Below are 9 crystals that contain bismuth with their density and mean nearest-neighbour distance. The values were calculated with PBE+D3, using CP2K.

```
crystal      structure  density (g/cm³)  mean nearest-neighbour distance (Å)
AlGaBi2            R3m            6.462                               2.7790
Ba3SrHg2Bi4         Cm            7.260                               3.2190
AlInBi2            R3m            6.455                               2.8170
BiS2              C2/m            6.155                               2.4758
Bi3Te2S          P-3m1            7.832                               3.0197
Cs2NaBiI6       P4/mmm            4.362                               3.3332
BaSr3Hg2Bi4         Cm            7.271                               3.1816
NaBiSe2          Fd-3m            6.016                               2.9842
Ga2InBiO6           R3            7.482                               2.0450
```

Of the crystals in the table, Bi3Te2S has the highest density, 7.832 g/cm³, and Cs2NaBiI6 the lowest density, 4.362 g/cm³. I see no clear link between the density and the mean nearest-neighbour distance here.